### Formation energy and volume per atom across crystals that contain nitrogen

This table gives formation energy and volume per atom for 8 crystals that contain nitrogen. Calculations done in Quantum ESPRESSO 7.5 at the PBEsol level. Mean atomic mass was taken from the chemical formula. No calculation involved.

```
crystal             mean atomic mass (u)  formation energy (eV/atom)  volume per atom (Å³)
Zr5CrN6 (Pmmm)                     49.35                       −1.70                 11.34
NbMoN2 (Pmm2)                      54.22                       −0.97                 10.27
CaLiMg3B3N6 (R-3m)                 16.89                       −0.95                 10.54
ZrHfSi4N6 (P3m1)                   38.84                       −0.83                 10.41
TaNb3As2N2 (Cm)                    79.69                       −0.79                 13.77
MgSnN2 (R-3m)                      42.76                       −0.43                 11.23
Ga2In3As2N3 (Imm2)                 67.58                       −0.03                 17.80
In5Sb3N2 (R3m)                     96.74                        0.28                 25.82
```

Trend: higher mean atomic mass, larger volume per atom. It holds for most rows, not all. NbMoN2 and CaLiMg3B3N6 go against this. Mean atomic mass: 54.22 u for NbMoN2, 16.89 u for CaLiMg3B3N6. Volume per atom: 10.27 Å³ for NbMoN2, 10.54 Å³ for CaLiMg3B3N6. So NbMoN2 has the higher mean atomic mass but the smaller volume per atom. In5Sb3N2 has the largest volume per atom in the table, 25.82 Å³. NbMoN2 has the smallest, 10.27 Å³.